**Calculated lattice parameter c and mean nearest-neighbour distance for crystals of space group P-31m**

Below are 8 crystals of space group P-31m, each with its lattice parameter c and mean nearest-neighbour distance as calculated with SCAN+rVV10 in VASP.

| crystal | c (Å) | mean nearest-neighbour distance (Å) |
|---|---|---|
| Li2NbF6 | 4.574 | 1.972 |
| Li2HfF6 | 4.575 | 1.979 |
| SrBi2O6 | 5.317 | 2.163 |
| ScSiS3 | 6.417 | 2.235 |
| ScSiSe3 | 6.722 | 2.368 |
| ScSiTe3 | 7.149 | 2.558 |
| GaGeTe3 | 7.147 | 2.598 |
| InGeTe3 | 7.209 | 2.630 |

The lattice parameter c ranges from 4.574 Å for Li2NbF6 up to 7.209 Å for InGeTe3. Crystals with a larger mean nearest-neighbour distance mostly have a larger lattice parameter c too. Compare GaGeTe3 and ScSiTe3. The mean nearest-neighbour distance of GaGeTe3 is larger, 2.598 Å against 2.558 Å, but its lattice parameter c is smaller: 7.147 Å against 7.149 Å. Split the table: 3 crystals contain tellurium. Their mean lattice parameter c is 7.168 Å, against 5.521 Å for the rest.